A table of crystals of two elements with elastic constant C33 and Young's modulus

Here are 13 crystals of two elements. We calculated their elastic constant C33 and Young's modulus with PBE, using the unnamed code.

| crystal | structure | C33 (GPa) | Young's modulus (GPa) |
|---|---|---|---|
| WSi2 | I4/mmm | 530.26 | 442.2 |
| WO2 | rutile | 502.21 | 389.0 |
| BP | wurtzite | 449.64 | 365.2 |
| WSi2 | P6_422 | 412.61 | 363.2 |
| B6Sb | R-3m | 302.28 | 317.8 |
| HfBe5 | P6/mmm | 284.35 | 279.1 |
| TaAl3 | I4/mmm | 276.02 | 246.7 |
| ZrBe5 | P6/mmm | 269.32 | 263.6 |
| ZrO2 | P4_2/nmc | 247.96 | 128.6 |
| Pd2Si | I4/mmm | 184.23 | 112.2 |
| Si2Sn | P3m1 | 137.32 | 103.0 |
| TiO2 | P3_121 | 95.47 | 41.5 |
| Na2S | P6_3/mmc | 29.28 | 17.2 |

For the Young's modulus, the two ends are WSi2 (I4/mmm) at 442.2 GPa and Na2S at 17.2 GPa. Put the Young's modulus next to the elastic constant C33. Mostly, when one goes up, so does the other. But look at ZrBe5 and TaAl3. ZrBe5 has the higher Young's modulus, 263.6 GPa against 246.7 GPa. Yet its elastic constant C33 is lower: 269.32 GPa against 276.02 GPa. Split the table. The 3 crystals that contain tungsten have a mean Young's modulus of 398.1 GPa. The others have 187.5 GPa.